Mean nearest-neighbour distance and shear modulus of crystals that contain carbon

Listed here are 8 crystals that contain carbon together with their mean nearest-neighbour distance and shear modulus, which were obtained from PET-OMAD-S calculations in UPET 0.3.1. Unlike the other columns, the mean atomic mass comes from the formula alone, not from the calculations.

```
crystal            mean nearest-neighbour distance (Å)  mean atomic mass (u)  shear modulus (GPa)
Pb3C (Pm)                                         2.49                 158.4                    5
Si5Ge4SnC2 (Pm)                                   2.16                  47.8                   36
Si5GeC2 (P-42m)                                   2.06                  29.6                   68
Si4Ge2SnC3 (Imm2)                                 2.04                  41.2                   71
InC (rock salt)                                   2.39                  63.4                   82
Ti8VAlC3N3 (P3m1)                                 2.18                  33.7                   91
ScNbCS (R3m)                                      2.31                  45.5                   96
Hf3VC2N2 (P3m1)                                   2.23                  79.8                  105
```

For these entries, knowing the shear modulus does not allow the mean atomic mass to be judged in any clear way.